### A look at minimum optical phonon frequency, volume per atom and elastic constant C12 in crystals that contain iridium

For 13 crystals that contain iridium, we calculated the minimum optical phonon frequency, volume per atom and elastic constant C12. The calculations used PET-OMat-S and were carried out in UPET.

```
crystal             min. optical phonon at Γ (cm⁻¹)  volume per atom (Å³)  C12 (GPa)
Co10NiIr (P3m1)                               36.00                  11.3      118.0
Al4Ir2Ru2Mo (P3m1)                            53.55                  17.1      147.1
AlNi2PtIr4 (R-3m)                             65.01                  13.7      219.7
Ta2Ir (I4/mcm)                                67.80                  17.7      228.6
AuIrS2 (R-3m)                                 74.65                  19.6       63.1
NiAgIr2 (P4/mmm)                              94.46                  14.3      196.6
Be2AlGaIr4 (R-3m)                             94.99                  12.6      160.2
Ni3IrSi4 (R3)                                109.57                  12.0      176.1
FeNiIr2 (P4/mmm)                             116.67                  13.0      159.5
TaCo2Ir (P4/mmm)                             120.58                  13.1      223.5
Co3IrSi4 (R3)                                121.41                  11.6      156.4
HfIr3 (Cu3Au type)                           123.55                  15.6      198.7
TaAgIr2 (Heusler)                            129.08                  16.0      252.0
```

At the top of the volume per atom scale sits AuIrS2, with 19.6 Å³. At the bottom sits Co10NiIr, with 11.3 Å³. There is no clear link between the elastic constant C12 and the volume per atom in these crystals.